This page collects calculated densities of states near the Fermi level for 13 crystals of two elements. The calculations used r2SCAN+rVV10 as implemented in VASP 6.6.1. All calculations start from structures relaxed with PBE. Only the mean atomic mass is not a calculated value. It is derived from the formula.

| crystal | structure | mean atomic mass (u) | DOS within 0.2 eV of the Fermi level (states/eV per atom) |
|---|---|---|---|
| MoN | P6_3/mmc | 55.0 | 0.36 |
| SrSi | Cmcm | 57.9 | 0.32 |
| Si7C | R3 | 26.1 | 0.09 |
| Ti2Si | R-3m | 41.3 | 0.48 |
| Hf2Si | R-3m | 128.4 | 0.39 |
| RuO2 | rutile | 44.4 | 0.51 |
| MnGa | P2_13 | 62.3 | 0.52 |
| HfN | zinc blende | 96.2 | 0.30 |
| YCd3 | Fm-3m | 106.5 | 0.31 |
| Mg7Ti | Fm-3m | 27.3 | 0.49 |
| TiW2 | Fmmm | 138.5 | 0.94 |
| TiMo2 | Fmmm | 79.9 | 0.97 |
| PtBi | NiAs type | 202.0 | 0.45 |

The density of states near the Fermi level and the mean atomic mass show no clear relation in this table. Across the table the density of states near the Fermi level ranges from 0.09 states/eV per atom for Si7C to 0.97 states/eV per atom for TiMo2.